This table gives the minimum direct gap and electron affinity of 12 films with (110) faces. Every value was computed with MS2 using VASP 6.6.1. Geometries come from an earlier relaxation with PBEsol.

```
crystal         crystal structure                    film  minimum direct gap (eV)  electron affinity (eV)
Cu5Br2Cl3(110)                  –  9 Å, Br at the surface                      1.2                   3.923
CdSe(110)             zinc blende                  12.9 Å                      1.5                   4.360
BC2N(110)                  P222_1                   7.7 Å                      0.9                   4.371
GePbSeS(110)               Pmn2_1                   7.6 Å                      1.0                   3.569
InCuSe2(110)                I-42d                   8.2 Å                      0.8                   4.264
Cu5Cl3F2(110)                   –   9 Å, F at the surface                      1.3                   4.006
CuCl(110)                       –  9 Å, Cl at the surface                      1.3                   3.938
BN(110)               zinc blende                   7.7 Å                      3.5                   3.827
AlAs(110)             zinc blende                  14.1 Å                      1.6                   4.508
Sc3AlInN5(110)               I4mm                   4.5 Å                      0.9                   2.928
NaHO(110)                  P2_1/m                   9.4 Å                      3.2                   1.223
CdGeAs2(110)                I-42d                   4.2 Å                      1.1                   4.347
```

Values of electron affinity range from 1.223 eV for NaHO(110) up to 4.508 eV for AlAs(110). In this set, knowing the electron affinity of a crystal says little about its minimum direct gap.